Table of elastic constant C44 and Debye temperature for crystals that contain carbon

Calculations with SevenNet-0 in SevenNet 0.13.0 yield the elastic constant C44 and Debye temperature for 17 crystals that contain carbon. These values make up the table. Unlike the other columns, the mean atomic mass requires no calculation beyond the formula.

| crystal | mean atomic mass (u) | C44 (GPa) | elastic Debye temperature (K) |
|---|---|---|---|
| Zr2Cr2SiC3 (P3m1) | 43.8 | 125.10 | 543.00 |
| Nb2Cr2CN (P4mm) | 52.6 | 62.63 | 457.68 |
| Si8Ge5C (R3m) | 42.8 | 36.03 | 373.68 |
| Ti6C5N (P-3m1) | 30.1 | 174.02 | 850.78 |
| TiTaC2 (P4/mmm) | 63.2 | 97.99 | 555.81 |
| Zr2Hf2C (P4/mmm) | 110.3 | 18.12 | 250.24 |
| TiNb2C (R-3m) | 61.4 | 18.84 | 317.86 |
| WSiC2 (P6_3mc) | 59.0 | 35.19 | 376.12 |
| Zr4Hf2B5C (P3m1) | 65.7 | 130.20 | 466.75 |
| Nb2SiC (R-3m) | 56.5 | 82.13 | 423.52 |
| MoSiC2 (P-4m2) | 37.0 | 25.96 | 392.14 |
| LaLuCO (R3m) | 85.5 | 28.12 | 269.35 |
| Zr2VCN2 (P-3m1) | 45.6 | 52.83 | 426.66 |
| TiTa3Cr2C6 (P3) | 63.9 | 46.64 | 325.62 |
| NbC (rock salt) | 52.5 | 96.62 | 623.07 |
| Hf2PC (P-3m1) | 100.0 | 80.83 | 348.84 |
| Ti3Ta3Si2C4 (P3m1) | 65.9 | 105.54 | 447.32 |

As a rule, a higher elastic constant C44 goes with a higher Debye temperature, though the rule need not hold for every pair. The tendency does not hold for TiTa3Cr2C6 and MoSiC2. Although the elastic constant C44 is higher for TiTa3Cr2C6, at 46.64 GPa compared with 25.96 GPa, its Debye temperature of 325.62 K is lower than the 392.14 K of MoSiC2.